All values in the table were calculated with MS2 using VASP. They cover the density of states near the Fermi level, volume per atom and maximum atomic spin moment of 7 crystals of two elements.

| crystal | structure | DOS within 0.2 eV of the Fermi level (states/eV per atom) | volume per atom (Å³) | max. spin moment of an atom (μB) |
|---|---|---|---|---|
| ErAs | rock salt | 3.50 | 23.46 | 2.723 |
| PrO2 | fluorite | 1.57 | 13.09 | 1.281 |
| TaCo | WC type | 1.13 | 14.26 | 1.237 |
| NbCo | WC type | 1.13 | 14.54 | 1.342 |
| Ni3Pt | Cu3Au type | 1.11 | 11.67 | 0.859 |
| HfV | WC type | 0.73 | 18.24 | 1.323 |
| MnPt3 | Cu3Au type | 0.72 | 14.51 | 3.876 |

MnPt3 marks the upper end of the maximum atomic spin moment range with 3.876 μB, and Ni3Pt the lower end with 0.859 μB. Across the table, volume per atom and maximum atomic spin moment largely rise together. HfV has a larger volume per atom than MnPt3, 18.24 Å³ against 14.51 Å³, but a smaller maximum atomic spin moment, 1.323 μB against 3.876 μB. This runs against the trend.